The lattice parameter a and density of 7 crystals of space group Pm-3 were determined by PBE calculations in VASP and are presented below.

| crystal | a (Å) | density (g/cm³) |
|---|---|---|
| Hf7S | 5.537 | 12.5 |
| Mg6ZrN | 5.473 | 2.5 |
| SrScH6 | 4.160 | 3.2 |
| PdB6 | 3.899 | 4.8 |
| CaB6 | 4.651 | 1.7 |
| NaRhH6 | 3.969 | 3.5 |
| Zr6RuGe | 5.446 | 7.4 |

For the crystals listed, the density shows no evident dependence on the lattice parameter a. The comparison of Mg6ZrN with Zr6RuGe is instructive: the lattice parameter a is practically equal (5.473 Å versus 5.446 Å), while the density differs clearly (2.5 g/cm³ versus 7.4 g/cm³). The lattice parameter a ranges from 3.899 Å for PdB6 to 5.537 Å for Hf7S. Volumes computed with PBE tend to be somewhat larger than experimental ones, so the corresponding densities are slightly underestimated.